**Comparison of crystals that contain aluminium by formation energy and volume per atom**

The table lists formation energy and volume per atom for 11 crystals that contain aluminium, calculated with PET-MAD-S 1.6+D3(BJ) in UPET. Unlike the other values, the mean atomic mass follows directly from the formula. Whether every crystal listed can be made remains open, since calculations of this kind do not show it. Some exist only on paper.

```
crystal,formation energy (eV/atom),volume per atom (Å³),mean atomic mass (u)
Sc3Al2N5 (I4/mmm),-1.865,10.1,25.9
ScAlGa2Se6 (R3),-0.941,21.6,68.5
InAlN2 (R3m),-0.801,12.8,42.5
AlGaSe3 (Cm),-0.763,22.2,66.7
AlAsS4 (I-4),-0.609,23.4,38.4
Al5GaAs6 (Pm),-0.572,22.6,54.5
InAlN2 (P4/mmm),-0.504,10.5,42.5
Al2Ga2As3N (Amm2),-0.397,19.1,54.0
Al2In4AsPN4 (Cm),-0.377,17.0,56.3
Al5Sb4As (I-4),-0.287,27.7,69.7
AlGaIn6Sb6P2 (Imm2),-0.222,30.5,98.6
```

Of all entries, Sc3Al2N5 shows the smallest volume per atom, 10.1 Å³, and AlGaIn6Sb6P2 the largest volume per atom, 30.5 Å³. Crystals with a higher mean atomic mass tend to have a larger volume per atom as well. Compare Al2In4AsPN4 with AlAsS4: the mean atomic mass of Al2In4AsPN4 is higher at 56.3 u (against 38.4 u), but its volume per atom of 17.0 Å³ is smaller than the 23.4 Å³ of AlAsS4. The mean volume per atom is 13.9 Å³ for the 5 crystals that contain nitrogen and 24.7 Å³ for all others.